# Calculated density and volume per atom for crystals of space group Pmmm

The density and volume per atom given here for 11 crystals of space group Pmmm are results of PBEsol calculations carried out with Quantum ESPRESSO.

<table>
<tr><th>crystal</th><th>density (g/cm³)</th><th>volume per atom (Å³)</th></tr>
<tr><td>Ni3Pd2Pt3</td><td>15.24</td><td>13.272</td></tr>
<tr><td>TaCoAgRu</td><td>13.23</td><td>14.079</td></tr>
<tr><td>Ta3NbC4</td><td>12.95</td><td>10.958</td></tr>
<tr><td>Hg3Sb</td><td>12.34</td><td>24.334</td></tr>
<tr><td>TaNb3C4</td><td>9.59</td><td>10.984</td></tr>
<tr><td>Ta2NbCr3C6</td><td>9.47</td><td>9.978</td></tr>
<tr><td>Nb4CO3</td><td>8.22</td><td>10.901</td></tr>
<tr><td>BaCaZrHfO6</td><td>6.44</td><td>13.999</td></tr>
<tr><td>ZrHfTi2O8</td><td>5.96</td><td>11.456</td></tr>
<tr><td>BaCaTiNbO6</td><td>5.48</td><td>12.557</td></tr>
<tr><td>LiLaGeP2</td><td>4.94</td><td>18.838</td></tr>
</table>

Sorting by the volume per atom does not bring the density into any recognisable order. The relation used is density = mean atomic mass / volume per atom. If the mass is expressed in u and the volume in Å³, a factor of 1.6605 converts the result to g/cm³. A mean volume per atom of 11.076 Å³ is found for the 5 crystals that contain niobium, compared with 15.996 Å³ for the rest.